## Density, density of states near the Fermi level and mean nearest-neighbour distance of crystals that contain lead

For 12 crystals that contain lead, the density, density of states near the Fermi level and mean nearest-neighbour distance below were computed with PBE using VASP 6.6.1. Unlike the other columns, the mean atomic mass is fixed by the formula.

| crystal | density (g/cm³) | DOS within 0.2 eV of the Fermi level (states/eV per atom) | mean nearest-neighbour distance (Å) | mean atomic mass (u) |
|---|---|---|---|---|
| HfPb (CsCl type) | 13.51 | 1.292 | 3.1341 | 192.84 |
| Pb4P (I4/mmm) | 9.82 | 0.440 | 3.2048 | 171.95 |
| BaSr3Pb4 (Cm) | 6.59 | 0.459 | 3.3485 | 153.62 |
| La2CdPb (Amm2) | 7.43 | 1.387 | 3.2334 | 149.36 |
| La2FeMoPb2 (P-4m2) | 8.78 | 1.361 | 2.9553 | 140.67 |
| CdPbSe2 (P4/mmm) | 7.35 | 0.166 | 2.9974 | 119.39 |
| Si5Pb3 (R3m) | 5.65 | 0.102 | 2.5109 | 95.25 |
| Li4CdPdPb2 (R3m) | 7.13 | 0.286 | 2.8029 | 82.62 |
| GaPbO2 (P6_3/mmc) | 6.32 | 0.456 | 1.9991 | 77.23 |
| CaTa2PbO6 (I-42m) | 8.88 | 0.346 | 2.1586 | 70.52 |
| LiPb2C4 (Amm2) | 5.12 | 0.329 | 1.8451 | 67.05 |
| Na2GePbS4 (C2/m) | 4.20 | 0.212 | 2.6202 | 56.76 |

The density mostly rises with the mean atomic mass: a higher mean atomic mass tends to come with a higher density. BaSr3Pb4 goes against this: its mean atomic mass is higher than that of CaTa2PbO6 (153.62 u against 70.52 u), yet its density is lower (6.59 g/cm³ against 8.88 g/cm³). Volume per atom is 38.7 Å³ for BaSr3Pb4 and 13.2 Å³ for CaTa2PbO6. This difference is why BaSr3Pb4 is less dense despite its heavier atoms. The highest density belongs to HfPb (13.51 g/cm³), the lowest to Na2GePbS4 (4.20 g/cm³).